For 14 crystals of two elements we calculated the density of states near the Fermi level, formation energy and volume per atom with r2SCAN, using VASP 6.6.1. The results are collected in the table below.

| crystal | structure | DOS within 0.2 eV of the Fermi level (states/eV per atom) | formation energy (eV/atom) | volume per atom (Å³) |
|---|---|---|---|---|
| CsSb | zinc blende | 5.4 | 0.6695 | 83.9 |
| YBi | CsCl type | 0.8 | -0.7474 | 29.3 |
| Ge3Sn | R3m | 0.0 | 0.0532 | 25.9 |
| Hg3P2 | Pn-3m | 0.4 | 0.4859 | 25.1 |
| Ti5Se4 | I4/m | 0.7 | -1.1800 | 18.2 |
| TiAl | R-3m | 1.0 | -0.2015 | 16.6 |
| AlAg | CsCl type | 0.4 | 0.0831 | 16.3 |
| Pd4S | P-42_1c | 0.5 | -0.2234 | 14.9 |
| Nb3Ni4 | I4/mmm | 0.6 | -0.1821 | 13.8 |
| RhRu2 | C2/m | 0.9 | 0.0018 | 13.6 |
| TaFe3 | Fm-3m | 0.6 | -0.0127 | 12.9 |
| WN | zinc blende | 0.9 | 0.1608 | 12.5 |
| Cu6Ag | C2/m | 0.3 | 0.0604 | 12.3 |
| RuO2 | I4_1/amd | 0.6 | -1.0002 | 12.0 |

CsSb shows the largest volume per atom (83.9 Å³) and RuO2 the smallest (12.0 Å³). Within this set, the volume per atom does not vary with the density of states near the Fermi level in any systematic way.